For 19 crystals that contain beryllium, the density and volume per atom were computed with the unnamed plane-wave code using PBE. The values are collected in the table below. The mean atomic mass is not a calculated result. It follows directly from the chemical formula.

```
crystal     structure  density (g/cm³)  mean atomic mass (u)  volume per atom (Å³)
LiBe2       CdI2 type             1.47                   8.3                   9.4
Be6S            P-31m             1.97                  12.3                  10.4
NaBe2          P4/mmm             1.12                  13.7                  20.3
NaBe            Fd-3m             1.55                  16.0                  17.1
Be2SO3         P6/mmm             3.32                  16.3                   8.2
Mg2Be        I4_1/amd             1.57                  19.2                  20.4
BeS2          P-42_1m             1.89                  24.4                  21.5
BeAl6            Cmmm             2.39                  24.4                  16.9
BeS5           P6/mmm             2.48                  28.2                  18.9
Be2Se            Pnma             3.77                  32.3                  14.2
Be3AgS4         Im-3m             3.80                  32.9                  14.4
Be3CdS4         P-4m2             3.27                  33.5                  17.0
Be4TeSe3       Pmn2_1             4.46                  50.1                  18.6
BeGe2        P4_2/mmc             2.87                  51.4                  29.7
MgBe2Te2O      P6/mmm             3.56                  52.3                  24.4
BeSe2        P6_3/mmc             4.80                  55.7                  19.3
BeBr3      Cu3Au type             4.28                  62.2                  24.2
BeTe           P6/mmm             5.37                  68.3                  21.1
ZnBe2Te3        I-4m2             5.19                  77.7                  24.9
```

The table shows a general tendency for the density to rise with the mean atomic mass, even if individual crystals depart from it. A comparison of BeGe2 with Be2Se runs the other way. With 51.4 u against 32.3 u, the mean atomic mass of BeGe2 is higher, while its density, 2.87 g/cm³ against 3.77 g/cm³, is lower. In BeGe2 each atom occupies more space than in Be2Se, at 29.7 Å³ compared with 14.2 Å³. That alone explains why BeGe2 is the less dense crystal, even with its heavier atoms, since density is mean atomic mass divided by volume per atom. Another departure concerns BeS5, whose mean atomic mass of 28.2 u is higher than the 16.3 u of Be2SO3. Even so, the density of BeS5 (2.48 g/cm³) is lower than that of Be2SO3 (3.32 g/cm³). Heavier atoms would by themselves make BeS5 denser than Be2SO3. The volume per atom, however, is 18.9 Å³ for BeS5 and only 8.2 Å³ for Be2SO3, and because density is mass over volume per atom, the larger volume gives BeS5 the lower density. The crystals NaBe and Be2SO3 have nearly the same mean atomic mass (16.0 u and 16.3 u), yet they differ clearly in density, with 1.55 g/cm³ and 3.32 g/cm³.